Outward shift of the neighbours, defect formation energy and maximum shift of a host atom of point defects in crystals that contain tin

This table holds outward shift of the neighbours, defect formation energy and maximum shift of a host atom for 15 point defects in crystals that contain tin, each obtained from r2SCAN+D3(BJ) calculations run in VASP 6.6.1.

```
crystal,crystal structure,defect,mean outward shift of neighbours (Å),defect formation energy (eV),max. shift of a host atom (Å)
Sn2SeS3,Cm,"S-on-Se antisite (site 2 of 2), cell of 24 atoms",-0.021,-0.25,0.027
BaSnF4,P4/nmm,"F vacancy (next to 4 Ba), cell of 23 atoms",0.084,6.65,1.047
TiSnSeS3,P3m1,"Sn-on-Ti antisite, cell of 24 atoms",0.095,3.19,0.096
GeSnS4,P3m1,"Sn-on-Ge antisite, cell of 24 atoms",0.097,-0.75,0.099
HfSnS4,P3m1,"S vacancy (site 1 of 4), cell of 23 atoms",0.008,2.13,0.650
HfPtSnSe6,P3m1,"Sn vacancy, cell of 35 atoms",-0.009,4.49,0.268
GeSnSe4,P-3m1,"Se vacancy (next to 3 Ge), cell of 23 atoms",0.139,0.99,0.141
SnSeS,P6_3mc,"S-on-Sn antisite, cell of 24 atoms",-0.067,2.93,0.111
TaSnS4,P-3m1,"Sn vacancy, cell of 23 atoms",0.020,5.72,0.021
Sn2TeS3,P3m1,"Te-on-Sn antisite (next to 3 S and 3 Te), cell of 24 atoms",0.075,1.16,0.080
MgSn3O4,Pmm2,"Mg-on-Sn antisite (site 2 of 2), cell of 32 atoms",0.011,-2.17,0.303
HfSnSe4,P-3m1,"Sn vacancy, cell of 23 atoms",-0.040,3.12,0.958
TaSnSe4,P2/m,"Ta vacancy, cell of 23 atoms",0.206,4.04,0.782
HfSnTe2Se2,Pm,"Se vacancy (next to 1 Hf and 2 Sn), cell of 23 atoms",0.002,1.77,0.820
PtSnS4,P-3m1,"S vacancy (next to 3 Pt), cell of 23 atoms",0.019,2.43,0.039
```

No clear relation between maximum shift of a host atom and outward shift of the neighbours appears in this table. The outward shift of the neighbours ranges from -0.067 Å for the S-on-Sn antisite in SnSeS to 0.206 Å for the Ta vacancy in TaSnSe4.

Defect energies are for neutral defects, with atoms exchanged with the pure elements.